**Computed formation energy and density of crystals that contain selenium**

We calculated formation energy and density for 11 crystals that contain selenium. The runs used r2SCAN+D3(BJ) in VASP. Results are in the table. The mean atomic mass is not a calculated result. It follows from the formula.

| crystal | structure | formation energy (eV/atom) | density (g/cm³) | mean atomic mass (u) |
|---|---|---|---|---|
| VSe4 | C2/c | -0.4573 | 5.15 | 73.4 |
| Ga7InSe8 | P3m1 | -0.6660 | 5.11 | 77.2 |
| In4SeS3 | P-3m1 | -0.7219 | 4.83 | 79.3 |
| Sn3Se4S2 | Cm | -0.4781 | 5.39 | 81.8 |
| ZrPtSe2S2 | P3m1 | -1.0857 | 6.41 | 84.7 |
| HfSnSe2S2 | P2/m | -1.0753 | 5.86 | 86.5 |
| ReSnSe2S2 | P3m1 | -0.1615 | 6.78 | 87.8 |
| Ta2MoSe4S2 | P3m1 | -0.9079 | 7.27 | 93.1 |
| ZrHf2TaSe8 | P2/m | -1.3774 | 7.18 | 105.1 |
| Mo2Te3Se | Pm | -0.3678 | 7.37 | 108.9 |
| In2TeSe | Cm | -0.5444 | 5.49 | 109.1 |

The formation energy of ReSnSe2S2 is the highest in the set (-0.1615 eV/atom). The formation energy of ZrHf2TaSe8 is the lowest (-1.3774 eV/atom). The formation energy does not follow the density in any clear way in this set.